**Calculated effective electron masses of crystals of two elements**

The table collects calculated effective electron masses for 12 crystals of two elements. The method was mBJ, and the program VASP 6.6.1. All structures had first been relaxed with PBEsol, and the calculations were then done on them. The mean atomic mass needs no calculation of this kind, since it follows from the formula alone.

<table>
<tr><th>crystal</th><th>structure</th><th>mean atomic mass (u)</th><th>electron mass (mₑ)</th></tr>
<tr><td>Ga2O3</td><td>R-3c</td><td>37.49</td><td>0.320</td></tr>
<tr><td>Si4Ge</td><td>R3m</td><td>36.99</td><td>0.295</td></tr>
<tr><td>SiO2</td><td>P3_221</td><td>20.03</td><td>0.572</td></tr>
<tr><td>Al2O3</td><td>R-3c</td><td>20.39</td><td>0.415</td></tr>
<tr><td>CO2</td><td>P6_3/mmc</td><td>14.67</td><td>0.530</td></tr>
<tr><td>TiO2</td><td>P3_221</td><td>26.62</td><td>1.305</td></tr>
<tr><td>SiO2</td><td>P6_3/mmc</td><td>20.03</td><td>0.574</td></tr>
<tr><td>SnO2</td><td>I4_1/amd</td><td>50.24</td><td>0.300</td></tr>
<tr><td>Sn3N4</td><td>P31c</td><td>58.88</td><td>0.193</td></tr>
<tr><td>GeO2</td><td>P3_221</td><td>34.88</td><td>0.532</td></tr>
<tr><td>K2S</td><td>antifluorite</td><td>36.75</td><td>0.501</td></tr>
<tr><td>Na3Sb</td><td>P6_3/mmc</td><td>47.68</td><td>0.195</td></tr>
</table>

The effective electron mass ranges from 0.193 mₑ for Sn3N4 to 1.305 mₑ for TiO2. Crystals with a higher mean atomic mass mostly have a smaller effective electron mass. The tendency has exceptions. One is TiO2, which has a higher mean atomic mass than CO2 (26.62 u against 14.67 u) but an effective electron mass of 1.305 mₑ, larger than the 0.530 mₑ of CO2. Averaged over the 8 crystals that contain oxygen, the effective electron mass is 0.569 mₑ. Over the remaining crystals it is 0.296 mₑ.